Films that contain bromine compared by band gap, ionisation energy and electron affinity

Below are 12 films that contain bromine with their band gap, ionisation energy and electron affinity, each calculated with PBE0@PBE using GPAW 26.7.0. Before these calculations, each structure was relaxed with r2SCAN.

| crystal | crystal structure | film | band gap (eV) | ionisation energy (eV) | electron affinity (eV) |
|---|---|---|---|---|---|
| BaBr2(001) | Pnma | 4.9 Å | 6.964 | 8.63 | 1.67 |
| SrBrF(100) | P4/nmm | 4.2 Å | 6.642 | 8.33 | 1.69 |
| RbBrO3(11-20) | R3m | 9.2 Å | 6.581 | 8.12 | 1.54 |
| Na3BrCl2(110) | I4/mmm | 8.6 Å | 6.663 | 7.85 | 1.19 |
| Rb2SnBr6(111) | Fm-3m | 6.1 Å | 3.608 | 7.63 | 4.02 |
| Cs2SnBr6(111) | Fm-3m | 12.5 Å | 3.467 | 7.52 | 4.05 |
| CsCaBr3(10-10) | P6_3/mmc | 13.4 Å | 6.577 | 7.34 | 0.76 |
| CsCdBr3(10-10) | P6_3/mmc | 6.6 Å | 5.109 | 6.94 | 1.83 |
| RbBr(110) | rock salt | 9.9 Å | 5.624 | 6.76 | 1.13 |
| Mg4PBr5(10-10) | P-62m | 6.8 Å | 4.174 | 6.75 | 2.58 |
| K2HBrO(100) | P2_1/m | 6.3 Å | 5.544 | 6.20 | 0.65 |
| PbSbS2Br(100) | C2/m | 20.5 Å | 2.114 | 5.86 | 3.74 |

As a rule, a larger band gap goes with a higher ionisation energy in this table. One exception: RbBr(110) has a larger band gap than Rb2SnBr6(111) (5.624 eV against 3.608 eV), while its ionisation energy is lower (6.76 eV against 7.63 eV). The largest band gap belongs to BaBr2(001), the smallest to PbSbS2Br(100).